### Crystals that contain europium: Poisson's ratio, maximum atomic spin moment and shear modulus

The table below contains 10 crystals that contain europium. For each of them it gives the Poisson's ratio, maximum atomic spin moment and shear modulus, which were calculated with PBE using the unnamed code.

| crystal | Poisson's ratio | max. spin moment of an atom (μB) | shear modulus (GPa) |
|---|---|---|---|
| CaEu (WC type) | 0.2698 | 7.1 | 8.20 |
| Ba3EuO4 (Pm-3m) | 0.2710 | 6.7 | 39.30 |
| Eu3CdO4 (Pm-3m) | 0.2806 | 6.5 | 48.82 |
| Eu3CoO4 (Pm-3m) | 0.2789 | 6.4 | 55.93 |
| Eu3Te2S (P-3m1) | 0.2152 | 6.8 | 26.99 |
| Eu2TeS (P4/mmm) | 0.2104 | 6.8 | 28.75 |
| BaEu3O4 (Pm-3m) | 0.2477 | 6.6 | 52.30 |
| BaEuO2 (P4/mmm) | 0.2597 | 6.7 | 44.89 |
| SrEu3O4 (Pm-3m) | 0.2271 | 6.6 | 61.66 |
| EuO (rock salt) | 0.2314 | 6.6 | 63.38 |

CaEu has the largest maximum atomic spin moment in this set, 7.1 μB, while Eu3CoO4 has the smallest, 6.4 μB. The shear modulus and the maximum atomic spin moment tend to run in opposite directions here: a higher shear modulus usually comes with a smaller maximum atomic spin moment.

Compare SrEu3O4 with Eu3CdO4. Although SrEu3O4 has the higher shear modulus (61.66 GPa, against 48.82 GPa for Eu3CdO4), its maximum atomic spin moment of 6.6 μB is larger than the 6.5 μB of Eu3CdO4. The 7 crystals that contain oxygen have a mean maximum atomic spin moment of 6.6 μB, and the others one of 6.9 μB.